A table of band gap and effective hole mass for crystals that contain magnesium

For 10 crystals that contain magnesium, we calculate the band gap and effective hole mass with LDA, running the calculations in CP2K 2026.2, and collect the results in the table below. One column, the mean atomic mass, stands apart: the formula determines it, not the calculations.

| crystal | band gap (eV) | hole mass (mₑ) | mean atomic mass (u) |
|---|---|---|---|
| Mg3Pb5Te6Se2 (Cm) | 0.56 | 0.5 | 127 |
| MgPb2Se3 (P-3m1) | 0.33 | 0.2 | 113 |
| MgPbSe2 (R3m) | 1.19 | 0.8 | 97 |
| MgHgS2 (P-4m2) | 0.97 | 0.3 | 72 |
| MgCdHgS3 (P3m1) | 0.56 | 0.2 | 72 |
| Mg6TeSe5 (P31m) | 2.21 | 0.5 | 56 |
| MgSe (zinc blende) | 2.32 | 0.4 | 52 |
| Mg4Cd3O7 (Imm2) | 1.10 | 1.3 | 39 |
| Mg7SeS6 (Imm2) | 2.62 | 0.7 | 32 |
| MgS (P4_2/mnm) | 3.11 | 2.6 | 28 |

- The table shows an opposing tendency: a larger band gap usually goes with a lower mean atomic mass.
- Compare Mg6TeSe5 with Mg4Cd3O7. The band gap is larger for Mg6TeSe5, 2.21 eV against 1.10 eV, and still the mean atomic mass of Mg6TeSe5 is higher: 56 u against 39 u.
- MgS has the largest band gap in the table, 3.11 eV, while MgPb2Se3 has the smallest, 0.33 eV.